Table of band gaps for a set of crystals of 5 elements

Using GPAW with PBEsol+D3(BJ), we computed the band gaps for a set of 16 crystals of 5 elements, listed in the table that follows. All calculations start from structures relaxed earlier with PBE. The mean atomic mass listed for each crystal is fixed by its formula and is not an outcome of the calculations.

| crystal | structure | mean atomic mass (u) | band gap (eV) |
|---|---|---|---|
| AlGa2In2Sb3As2 | Cm | 91 | 0.000 |
| MgZnCdHgSe4 | Pm | 90 | 0.467 |
| Al3GaIn4Sb4As4 | R3m | 87 | 0.000 |
| Ga4In4Sb3As3P2 | C2 | 87 | 0.000 |
| AlGa2In2Sb2As3 | Cm | 86 | 0.000 |
| Ga2In2SbAs2P | C2 | 84 | 0.000 |
| Cu2AuAsSe3S | Cm | 83 | 0.000 |
| AlGa2In2SbAs4 | Cm | 82 | 0.000 |
| Ga4Ag4TeSeS6 | P1 | 69 | 0.571 |
| Ca3Zn6BiAs3P2 | P31m | 67 | 0.271 |
| MgZn2CdTeS3 | Pmm2 | 61 | 0.527 |
| Mg2Cd2P2BrCl | C2 | 56 | 1.622 |
| RbSrLaTeO6 | F-43m | 54 | 3.007 |
| Al2Ga4As3P2N | C2 | 53 | 0.439 |
| AlGa2AsPN | C222_1 | 48 | 0.673 |
| Mg2Zn2SiGeO8 | Imm2 | 29 | 2.243 |

The 10 crystals that contain arsenic have a mean band gap of 0.138 eV, compared with 1.406 eV for the rest. Crystals with a larger band gap mostly have a lower mean atomic mass, though the trend is not strict. An exception to this trend shows up with MgZnCdHgSe4 and AlGa2In2SbAs4. Although MgZnCdHgSe4 has the larger band gap of the two (0.467 eV against 0.000 eV), its mean atomic mass is higher, at 90 u against 82 u. Ga4Ag4TeSeS6 does not follow the tendency either. Its band gap of 0.571 eV is larger than the 0.439 eV of Al2Ga4As3P2N, while its mean atomic mass of 69 u is higher than that of Al2Ga4As3P2N, which is 53 u.